For 11 crystals of space group R32, the volume per atom and density were calculated with rigid-ion Morse using LAMMPS 22 Jul 2025. The results are given in the table. Values of the mean atomic mass were obtained from the formula, not from the calculations.

<table>
<tr><th>crystal</th><th>mean atomic mass (u)</th><th>volume per atom (Å³)</th><th>density (g/cm³)</th></tr>
<tr><td>ZnGeO3</td><td>37</td><td>9.622</td><td>6.42</td></tr>
<tr><td>MnSnO3</td><td>44</td><td>12.001</td><td>6.13</td></tr>
<tr><td>SrZrFe2O6</td><td>39</td><td>11.373</td><td>5.64</td></tr>
<tr><td>MgSnO3</td><td>38</td><td>11.356</td><td>5.59</td></tr>
<tr><td>BaSc2SnO6</td><td>44</td><td>13.231</td><td>5.55</td></tr>
<tr><td>BaSc2ZrO6</td><td>41</td><td>13.184</td><td>5.22</td></tr>
<tr><td>CaAl2SnO6</td><td>31</td><td>10.045</td><td>5.10</td></tr>
<tr><td>SrSc2SnO6</td><td>39</td><td>12.802</td><td>5.09</td></tr>
<tr><td>MgZrAl2O6</td><td>27</td><td>9.520</td><td>4.63</td></tr>
<tr><td>SrTiAl2O6</td><td>29</td><td>10.569</td><td>4.48</td></tr>
<tr><td>SrSc2TiO6</td><td>32</td><td>12.774</td><td>4.18</td></tr>
</table>

BaSc2SnO6 has the largest volume per atom of all entries, 13.231 Å³, while MgZrAl2O6 has the smallest volume per atom, 9.520 Å³. Crystals with a larger volume per atom tend to have a higher mean atomic mass, although not without exception.

Compared with MnSnO3, SrSc2SnO6 has a larger volume per atom (12.802 Å³ against 12.001 Å³) and nevertheless a lower mean atomic mass (39 u against 44 u). ZnGeO3 and MgZrAl2O6 have nearly the same volume per atom (9.622 Å³ and 9.520 Å³) but clearly different values of mean atomic mass (37 u and 27 u).